# Results for crystals that contain iron: maximum zone-centre phonon frequency without LO shift, elastic constant C13 and elastic constant C12

The maximum zone-centre phonon frequency without LO shift, elastic constant C13 and elastic constant C12 given here for 14 crystals that contain iron were obtained by calculation, with SevenNet-0 as the method and SevenNet 0.13.0 as the code. The mean atomic mass listed here is derived from the formula, not computed by the workflow.

```
crystal,"max. phonon at Γ, no LO shift (cm⁻¹)",C13 (GPa),mean atomic mass (u),C12 (GPa)
Ca2VFeO6 (P4/mmm),703.5,99,28.3,83
Cs2LiFeF6 (P-3m1),513.5,8,44.3,16
Ti2V2Mn2FeCo (P4mm),324.6,173,52.8,201
Fe3CoNi2 (P4/mmm),273.3,120,57.3,64
FeCoNi (P3m1),252.2,65,57.8,84
Fe2Co3Ni5 (P4/mmm),280.6,149,58.2,180
Ti4CrFe2Ir (R3m),267.5,187,68.4,194
FeSnBi2O6 (R3),597.1,47,68.9,100
Fe2CoPd (P-6m2),260.4,132,69.3,172
MnFeNi3Pd3 (P-4m2),217.9,103,75.8,510
Fe3Co2Pt (P4/mmm),270.3,119,80.1,94
CrFe8W3 (P3m1),445.9,189,87.5,206
FeNi3Pd3Pt (P-4m2),210.6,163,93.3,207
FeAuSe2 (R3m),223.8,28,102.7,25
```

The two properties tend to move together: where the elastic constant C12 is higher, the elastic constant C13 is usually higher too. One exception is FeSnBi2O6 compared with Fe3CoNi2. Although the elastic constant C12 of FeSnBi2O6 is higher, at 100 GPa against 64 GPa, its elastic constant C13 of 47 GPa is lower than the 120 GPa of Fe3CoNi2. The 3 crystals that contain palladium have a mean elastic constant C12 of 296 GPa, while the remaining crystals average 113 GPa. The highest elastic constant C12 in this set belongs to MnFeNi3Pd3 (510 GPa), and the lowest elastic constant C12 belongs to Cs2LiFeF6 (16 GPa).